The table below lists the substitution energy, change in volume per atom and distance to the site's neighbours of 16 palladium-doped crystals, calculated with PET-OMat-S in UPET 0.3.1.

| crystal | crystal structure | defect | substitution energy (eV) | change in volume (%) | mean distance to neighbours (Å) |
|---|---|---|---|---|---|
| LuInAu2 | Heusler | Pd-doped, cell of 32 atoms | -0.4 | -0.449 | 2.96 |
| TiAg | P4/nmm | Pd-doped, cell of 32 atoms | -0.8 | -0.507 | 2.92 |
| Pt | fcc | Pd-doped, cell of 27 atoms | -0.1 | -0.103 | 2.80 |
| V3Cu2 | I4/mmm | Pd-doped, cell of 25 atoms | -0.7 | 0.969 | 2.76 |
| Ru | fcc | Pd-doped, cell of 27 atoms | 0.2 | 0.348 | 2.74 |
| Pt2SiGe | Pm | Pd-doped, cell of 32 atoms | 0.1 | -0.077 | 2.72 |
| CuPt | R-3m | Pd-doped, cell of 32 atoms | 0.1 | -0.110 | 2.70 |
| Al2Cu | I4/mcm | Pd-doped, cell of 24 atoms | -1.1 | 1.512 | 2.60 |
| Al4CoAg | R-3m | Pd-doped, cell of 24 atoms | -0.8 | 1.768 | 2.57 |
| Ni4As3Se5 | R3 | Pd-doped, cell of 24 atoms | -0.1 | 2.146 | 2.55 |
| Ni3Si | Cu3Au type | Pd-doped, cell of 32 atoms | 0.4 | 1.479 | 2.54 |
| YCo2Ge2 | I4/mmm | Pd-doped, cell of 25 atoms | -0.2 | 1.670 | 2.46 |
| NiSi2 | fluorite | Pd-doped, cell of 24 atoms | 0.7 | 2.622 | 2.45 |
| TiN | rock salt | Pd-doped, cell of 54 atoms | 5.9 | 0.941 | 2.32 |
| NaPt3B | P6/mmm | Pd-doped, cell of 30 atoms | 0.2 | 0.007 | 2.20 |
| SiO2 | P4_2/mnm | Pd-doped, cell of 24 atoms | 7.5 | 4.290 | 1.95 |

At the top of the range in change in volume per atom sits Pd-doped SiO2 with 4.290 %, and at the bottom Pd-doped TiAg with -0.507 %. In most cases, the crystal with the larger change in volume per atom has the smaller distance to the site's neighbours.

Compare Pd-doped Al4CoAg and Pd-doped NaPt3B: Pd-doped Al4CoAg has a larger change in volume per atom, 1.768 % against 0.007 %, and still its distance to the site's neighbours of 2.57 Å is larger than the 2.20 Å of Pd-doped NaPt3B. The 4 crystals that contain platinum have a mean change in volume per atom of -0.071 %, the others one of 1.399 %.

Only neutral defects are considered, and any atom added or removed is exchanged with its pure element.